**Crystals that contain fluorine: minimum direct gaps**

The table lists the minimum direct gaps of 13 crystals that contain fluorine, as calculated with G0W0@PBE in ABINIT. The calculations were done on structures that had previously been relaxed with PBEsol. The mean atomic mass column is obtained from the formula alone, not from the calculations.

| crystal | minimum direct gap (eV) | mean atomic mass (u) |
|---|---|---|
| NaMgF3 (cubic perovskite) | 10.9 | 21 |
| KMgF3 (cubic perovskite) | 11.7 | 24 |
| RbMgF3 (cubic perovskite) | 11.4 | 33 |
| ZnCdF4 (Cmmm) | 6.1 | 42 |
| CsMgF3 (cubic perovskite) | 10.5 | 43 |
| InF3 (P-3m1) | 6.7 | 43 |
| BaNaF3 (cubic perovskite) | 9.4 | 43 |
| KBaF3 (cubic perovskite) | 7.6 | 47 |
| CdF2 (fluorite) | 6.4 | 50 |
| LaOF (P4/nmm) | 3.6 | 58 |
| LaSF (P4/nmm) | 2.7 | 63 |
| CsF (CsCl type) | 8.8 | 76 |
| HgF2 (rutile) | 4.2 | 80 |

The largest minimum direct gap in the table is found for KMgF3 (11.7 eV), the smallest for LaSF (2.7 eV). A tendency can be seen for the minimum direct gap to be smaller in crystals whose mean atomic mass is higher. This does not hold for every pair. CsF has a higher mean atomic mass than ZnCdF4 (76 u against 42 u), but a larger minimum direct gap (8.8 eV against 6.1 eV).